### Density, elastic constant C11 and linear thermal expansion coefficient at 300 K of crystals of space group I4_1/a

For 8 crystals of space group I4_1/a, the density, elastic constant C11 and linear thermal expansion coefficient at 300 K given here were calculated with PBEsol, using VASP 6.6.1.

```
crystal  density (g/cm³)  C11 (GPa)  linear thermal expansion at 300 K (×10⁻⁶/K)
SrWS4                4.4       58.9                                        14.94
ZrSiO4               5.2      436.9                                         4.34
NaReO4               5.4       49.4                                        41.45
LaAsO4               5.8      212.1                                         6.93
ZrGeO4               6.1      407.0                                         4.43
CaWO4                6.2      142.8                                        10.70
GeSnO4               6.8      374.3                                         6.72
BiVO4                7.1      210.6                                        11.04
```

The linear thermal expansion coefficient at 300 K and the elastic constant C11 tend to move in opposite directions: a larger linear thermal expansion coefficient at 300 K usually comes with a lower elastic constant C11. For BiVO4 (linear thermal expansion coefficient at 300 K 11.04 ×10⁻⁶/K, elastic constant C11 210.6 GPa) and CaWO4 (linear thermal expansion coefficient at 300 K 10.70 ×10⁻⁶/K, elastic constant C11 142.8 GPa), the tendency fails: the larger linear thermal expansion coefficient at 300 K belongs to BiVO4, yet its elastic constant C11 is higher.